Calculations with MACE-MPA-0, carried out in MACE, give the surface energy and mean nearest-neighbour distance of the 6 films that contain ruthenium listed below.

```
crystal,crystal structure,film,surface energy (J/m²),mean nearest-neighbour distance (Å)
PtRuO4(100),Cmmm,9.7 Å,0.98,1.96
CoRuSi4(110),C2/m,10.7 Å,1.66,2.31
AlRu(110),CsCl type,8.5 Å,2.28,2.59
Al6CuRu2(100),C2/m,4.2 Å,1.52,2.60
Hf2NiRu(110),P4/mmm,9.1 Å,1.68,2.63
Mg3Ru2(001),P4_132,5.2 Å,1.40,2.64
```

At one end of the range lies AlRu(110), with a surface energy of 2.28 J/m². At the other lies PtRuO4(100), with 0.98 J/m². Within this set, the surface energy and the mean nearest-neighbour distance do not follow each other in any clear way.